Listed here are 6 crystals of space group P-6m2 that contain hydrogen with their lattice parameter a and density, calculated with PET-MAD-S 1.6 in UPET 0.3.1.

<table>
<tr><th>crystal</th><th>a (Å)</th><th>density (g/cm³)</th></tr>
<tr><td>BaScGeH</td><td>4.7046</td><td>4.6</td></tr>
<tr><td>Zn2PH</td><td>3.9950</td><td>4.2</td></tr>
<tr><td>YHSe</td><td>3.8325</td><td>5.6</td></tr>
<tr><td>CaScSiH</td><td>4.5455</td><td>2.4</td></tr>
<tr><td>Cs3HBr2</td><td>4.8106</td><td>3.6</td></tr>
<tr><td>ScZn2Te3H</td><td>3.9343</td><td>6.4</td></tr>
</table>

- The lattice parameter a ranges from 3.8325 Å for YHSe to 4.8106 Å for Cs3HBr2.
- In general, a larger lattice parameter a goes with a lower density, with some exceptions.
- The tendency does not hold for BaScGeH and Zn2PH. Although the lattice parameter a of BaScGeH is larger (4.7046 Å against 3.9950 Å), its density is higher (4.6 g/cm³ against 4.2 g/cm³).